For 8 crystals of space group P-4m2 that contain arsenic, the band gaps were calculated with WC using FLEUR MaX-R8.1, and the results are collected below. The geometries come from a prior relaxation with PBEsol. Mean atomic masses follow directly from the formulas and are not calculation results.

```
crystal     mean atomic mass (u)  band gap (eV)
B2SbAs                        55          0.747
Li2ZnCdAs2                    57          0.182
Al2SbAs                       63          0.637
AlInAs2                       73          0.590
AlSbAs2                       75          0.000
Ga2SbAs                       84          0.000
TiAlTlAs2                     86          0.000
In2SbAs                      107          0.000
```

Across the table, a higher mean atomic mass generally occurs with a smaller band gap. Exceptions exist. One is Al2SbAs, whose mean atomic mass of 63 u is higher than the 57 u of Li2ZnCdAs2, while its band gap of 0.637 eV is larger than the 0.182 eV of Li2ZnCdAs2.